### The lattice parameter a and Fermi velocity of crystals with the half-Heusler structure

For 11 crystals with the half-Heusler structure, we calculated the lattice parameter a and Fermi velocity with LDA, using GPAW 26.7.0. The results are collected in the table below. The mean atomic mass is not produced by the calculations but is fixed by the formula.

| crystal | a (Å) | mean Fermi velocity (×10⁵ m/s) | mean atomic mass (u) |
|---|---|---|---|
| LuHgSn | 6.70 | 6.01 | 164.76 |
| MgAuSn | 6.35 | 10.26 | 113.33 |
| MgZnSn | 6.27 | 9.07 | 69.46 |
| MgNiBi | 6.10 | 7.12 | 97.33 |
| MgNiSb | 5.94 | 7.07 | 68.25 |
| IrMoSi | 5.76 | 3.99 | 105.42 |
| RuMoSi | 5.72 | 3.75 | 75.03 |
| AlCoPt | 5.70 | 2.26 | 93.67 |
| AlCuIr | 5.59 | 5.10 | 94.25 |
| NiPtSi | 5.51 | 7.00 | 93.95 |
| TiCoSi | 5.47 | 1.49 | 44.96 |

The lattice parameter a and the Fermi velocity largely go together in this set: a larger lattice parameter a usually comes with a higher Fermi velocity. Compare LuHgSn and MgNiBi. LuHgSn has the larger lattice parameter a, 6.70 Å against 6.10 Å, yet the Fermi velocity of LuHgSn, at 6.01 ×10⁵ m/s, is lower than the 7.12 ×10⁵ m/s of MgNiBi. The lattice parameter a is largest for LuHgSn (6.70 Å) and smallest for TiCoSi (5.47 Å). NiPtSi (5.51 Å) and TiCoSi (5.47 Å) match closely in lattice parameter a. Their Fermi velocity, however, is 7.00 ×10⁵ m/s and 1.49 ×10⁵ m/s, respectively. The 3 crystals that contain tin have a mean lattice parameter a of 6.44 Å, compared with 5.72 Å for the rest.